# Calculated substitution energy and distance to the site's neighbours for point defects in crystals that contain arsenic

The values below were calculated, not measured. They cover substitution energy and distance to the site's neighbours for 19 point defects in crystals that contain arsenic and were obtained with MACE-MPA-0 in MACE.

| crystal | crystal structure | defect | substitution energy (eV) | mean distance to neighbours (Å) |
|---|---|---|---|---|
| Al3AsP2 | Imm2 | Ga-doped, cell of 30 atoms | 0.38 | 2.41 |
| Ca3VAs2C | P-6m2 | Sb-doped, cell of 28 atoms | −1.48 | 2.76 |
| InAs | zinc blende | Ge-doped, cell of 32 atoms | 0.73 | 2.63 |
| Si3As4 | P31c | Al-doped, cell of 28 atoms | −0.63 | 2.48 |
| AlIn5As4P2 | Pmm2 | Si-doped, cell of 24 atoms | 0.80 | 2.41 |
| GaIn2As2P | Imm2 | Zn-doped, cell of 30 atoms | −0.01 | 2.49 |
| Ga2CuAsSe2 | I-4m2 | Cl-doped, cell of 30 atoms | 0.00 | 2.81 |
| AlGa2As3 | Imm2 | Fe-doped, cell of 30 atoms | 1.58 | 2.41 |
| Ti2GaAs3 | P-6m2 | Cd-doped, cell of 24 atoms | 0.13 | 2.85 |
| LaNi2As2 | P4/nmm | Zn-doped, cell of 30 atoms | 0.55 | 2.56 |
| NaLiAsPN4 | I-4 | O-doped, cell of 32 atoms | −2.44 | 1.75 |
| GaIn2SbAs2 | P3m1 | Ge-doped, cell of 36 atoms | 0.87 | 2.71 |
| YAs | rock salt | Si-doped, cell of 32 atoms | 2.14 | 2.92 |
| MnCrAs | P4/nmm | V-doped, cell of 24 atoms | −0.28 | 2.60 |
| GaIn3As4 | P-43m | Pb-doped, cell of 32 atoms | 1.06 | 2.78 |
| As | – | Te-doped, sheet, cell of 32 atoms | 0.28 | 2.72 |
| ZnSnAs2 | I-42d | Ga-doped, cell of 32 atoms | −0.32 | 2.51 |
| GaInAs2 | P-4m2 | S-doped, cell of 32 atoms | −0.20 | 2.60 |
| GaAs | I-4m2 | S-doped, −3% biaxial strain in the (001) plane, cell of 32 atoms | −0.25 | 2.47 |

Sorting by distance to the site's neighbours gave no clear order in substitution energy. Sb-doped Ca3VAs2C and Pb-doped GaIn3As4 had nearly the same distance to the site's neighbours (2.76 Å and 2.78 Å) but clearly different substitution energy: −1.48 eV against 1.06 eV.

Crystals that contain phosphorus, 4 in all, averaged 2.27 Å in distance to the site's neighbours, against 2.65 Å for the remaining ones. The largest distance to the site's neighbours was found for Si-doped YAs, at 2.92 Å. The smallest distance to the site's neighbours was that of O-doped NaLiAsPN4, at 1.75 Å. Only neutral defects were considered. Their energies assume exchange of atoms with the pure elements.